The table below gives the maximum atomic spin moment and degree of spin polarisation near the Fermi level of 8 crystals of four elements, calculated with PBEsol in VASP. Note on method: the structures were relaxed with LDA ahead of, and independently of, the calculations reported here. Of the quantities tabulated, only the mean atomic mass is obtained from the formula rather than calculated.

```
crystal	structure	max. spin moment of an atom (μB)	degree of spin polarisation (%)	mean atomic mass (u)
Cu2GeSnO6	R3	0.645	99.80	41.44
RbTiSeS	Pmm2	0.843	84.32	61.09
KTiSeS	Pmm2	0.844	82.98	49.50
CsTiSeS	Pmm2	0.824	80.98	72.95
MnCoNi3Pd3	P-4m2	3.204	65.42	76.15
BaLaFe2O6	Fm-3m	2.633	50.16	48.39
MnCoNi3Pt3	P-4m2	3.060	48.39	109.40
GaFeAg2Te4	I-4	2.752	12.73	106.46
```

On balance, a larger maximum atomic spin moment goes with a lower degree of spin polarisation near the Fermi level in this set. One departure from the trend involves MnCoNi3Pd3 and GaFeAg2Te4. The maximum atomic spin moment is 3.204 μB for MnCoNi3Pd3 and 2.752 μB for GaFeAg2Te4, whereas the degree of spin polarisation near the Fermi level is 65.42 % and 12.73 % respectively, so the degree of spin polarisation near the Fermi level of MnCoNi3Pd3 is higher despite its larger maximum atomic spin moment. If the table is divided according to whether the crystals contain selenium, the 3 that do have a mean degree of spin polarisation near the Fermi level of 82.76 % and the rest 55.30 %.